**Computed Poisson's ratio and elastic constant C13 for crystals of space group P-4m2**

We calculated the Poisson's ratio and elastic constant C13 of 10 crystals of space group P-4m2 using PET-MAD-S 1.6 as implemented in UPET, and the results are collected in the following table.

```
crystal      Poisson's ratio  C13 (GPa)
RbYCdN2                 0.28         11
Ge3Sn                   0.27         39
CdZnS2                  0.35         59
Ga3AgAs2Te2             0.30         40
Ga3AlAs4                0.24         46
ZnCdTe2                 0.31         35
MgZnCd2Te4              0.33         33
KYCdN2                  0.29         11
CsYCdN2                 0.29         12
Cs2AgBiSb2              0.32         11
```

Among the crystals in the table, CdZnS2 has the highest Poisson's ratio (0.35), whereas Ga3AlAs4 has the lowest (0.24). The Poisson's ratio does not follow the elastic constant C13 in any evident way across this set. A mean Poisson's ratio of 0.33 is found for the 3 crystals that contain zinc, against 0.28 for the remaining crystals. The Poisson's ratio shows no monotonic trend along the series KYCdN2 0.29, RbYCdN2 0.28, CsYCdN2 0.29, where only one element changes, moving down its group.